Let's look at 7 crystals of space group Pm-3m. We use GPAW with r2SCAN to calculate their shear modulus, effective hole mass and lattice parameter a, and the table sums them up.

| crystal | shear modulus (GPa) | hole mass (mₑ) | a (Å) |
|---|---|---|---|
| Na3LiH4 | 24.73 | 1.07 | 4.644 |
| Li4BrCl3 | 22.81 | 1.10 | 5.221 |
| Li4Br3Cl | 20.07 | 0.98 | 5.410 |
| Ca3MgSe4 | 37.21 | 0.40 | 5.846 |
| BaSr3S4 | 32.26 | 0.58 | 6.160 |
| Ca3AsI3 | 21.29 | 0.39 | 6.235 |
| Sr3AsBr3 | 20.84 | 0.42 | 6.257 |

Effective hole mass and lattice parameter a tend to pull in opposite directions here: a larger effective hole mass usually comes with a smaller lattice parameter a. Not every pair follows it. Li4BrCl3 has an effective hole mass of 1.10 mₑ and Na3LiH4 one of 1.07 mₑ, but the lattice parameter a of Li4BrCl3 is 5.221 Å, which is larger than the 4.644 Å of Na3LiH4. Of all these crystals, Ca3AsI3 shows the smallest effective hole mass at 0.39 mₑ, while Li4BrCl3 reaches 1.10 mₑ, the largest effective hole mass here.